# Calculated Young's modulus, elastic constant C44 and volume per atom for crystals that contain iron

All values in the following table come from PBE calculations in GPAW 26.7.0 and give the Young's modulus, elastic constant C44 and volume per atom of 7 crystals that contain iron.

```
crystal      structure  Young's modulus (GPa)  C44 (GPa)  volume per atom (Å³)
CdFeCo2        Heusler                 127.18         89                13.244
TaNbAl2Fe4        R-3m                 333.91        134                12.966
TaFe3            Fm-3m                 220.44        110                12.914
AlFe2Mo        Heusler                 164.79        116                12.538
Fe3Ge       Cu3Au type                 187.99        109                12.128
AlFeCo2         P4/mmm                 262.83        138                11.710
VAlFe2         Heusler                 342.14        138                11.689
```

Of all the crystals in the table, CdFeCo2 has the largest volume per atom at 13.244 Å³, while VAlFe2 has the smallest at 11.689 Å³. The volume per atom and the elastic constant C44 broadly move in opposite directions here, with a larger volume per atom typically paired with a lower elastic constant C44. The tendency does not hold for TaNbAl2Fe4 and Fe3Ge. Although the volume per atom of TaNbAl2Fe4 is larger (12.966 Å³ against 12.128 Å³), its elastic constant C44 is higher than that of Fe3Ge (134 GPa against 109 GPa).